## Films that contain silicon: ionisation energy, electron affinity and band gap

We look at 14 films that contain silicon. Their ionisation energy, electron affinity and band gap were calculated with HSE06@PBE. The code was GPAW. The structures used here come from an earlier relaxation with PBE.

| crystal | crystal structure | film | ionisation energy (eV) | electron affinity (eV) | band gap (eV) |
|---|---|---|---|---|---|
| SiC(110) | zinc blende | 4.6 Å, H-capped | 5.9 | 2.151 | 3.7 |
| ZrSiO4(100) | I-4m2 | 5.6 Å | 7.1 | 2.155 | 5.0 |
| GeSiC2(110) | I-42d | 9.5 Å, H-capped | 5.4 | 2.299 | 3.1 |
| MgSiO3(100) | C2/m | 12.6 Å | 9.1 | 2.776 | 6.3 |
| SiSn(110) | zinc blende | 8.6 Å, H-capped | 4.9 | 3.167 | 1.8 |
| Si5Ge(100) | Imm2 | 7.8 Å, H-capped | 5.1 | 3.199 | 1.9 |
| Si3Sn(11-20) | R3m | 8.1 Å, H-capped | 5.0 | 3.259 | 1.8 |
| Si2Ge(100) | C2/m | 11.8 Å, H-capped | 4.9 | 3.328 | 1.6 |
| ZnSiO3(100) | C2/m | 5.9 Å | 8.6 | 3.692 | 4.9 |
| Si2SeO3(0001) | – | 7 Å, Se at the surface | 7.1 | 3.695 | 3.4 |
| ZnSiN2(11-20) | P3m1 | 4.6 Å | 6.6 | 4.078 | 2.5 |
| SiO2(0001) | P3_221 | 14.7 Å | 9.8 | 4.287 | 5.5 |
| Si3GeO8(100) | Cmmm | 9.1 Å | 9.1 | 4.321 | 4.8 |
| ZnSiP2(110) | I-42d | 5.7 Å | 6.0 | 5.019 | 0.9 |

The largest band gap in the table belongs to MgSiO3(100). The smallest belongs to ZnSiP2(110). As a rule, a larger band gap comes with a higher ionisation energy. The rule is not strict.

Si5Ge(100) and ZnSiP2(110) are one exception. The band gap of Si5Ge(100) is larger (1.9 eV against 0.9 eV). But its ionisation energy is lower (5.1 eV against 6.0 eV). Consider the 6 crystals that contain oxygen. On average their band gap is 5.0 eV. The remaining crystals average 2.2 eV.